**Calculated maximum atomic spin moment and maximum gap near the Fermi level of point defects in crystals that contain oxygen**

This entry records calculated maximum atomic spin moment and maximum gap near the Fermi level for 7 point defects in crystals that contain oxygen. All values were obtained with HSE06 as implemented in the unnamed plane-wave code. The geometries were not relaxed in these calculations but taken from an earlier relaxation with LDA.

\begin{tabular}{lrrrr}
\hline
crystal & crystal structure & defect & max. spin moment of an atom (μB) & max. gap near the Fermi level (eV) \\
\hline
HfMnO3 & R3c & O vacancy, cell of 39 atoms & 4.06 & 2.2 \\
La3YO6 & Cm & La vacancy (site 2 of 3), cell of 29 atoms & 0.74 & 4.5 \\
BaSrTiSnO6 & Pmm2 & O vacancy (next to 1 Ti), cell of 29 atoms & 0.55 & 2.9 \\
ZrTi3O8 & Cmmm & Zr vacancy, cell of 47 atoms & 0.49 & 2.5 \\
Ba2TiSnO6 & Fm-3m & Sn vacancy, cell of 39 atoms & 0.44 & 3.2 \\
ScZnInO4 & R3m & Sc vacancy, cell of 27 atoms & 0.36 & 2.3 \\
ZrTi2Pb3O9 & Cm & Cl-doped, cell of 30 atoms & 0.27 & 3.0 \\
\hline
\end{tabular}

The maximum gap near the Fermi level ranges from 2.2 eV for the O vacancy in HfMnO3 to 4.5 eV for the La vacancy in La3YO6. For these crystals, knowing the maximum atomic spin moment gives little indication of the maximum gap near the Fermi level.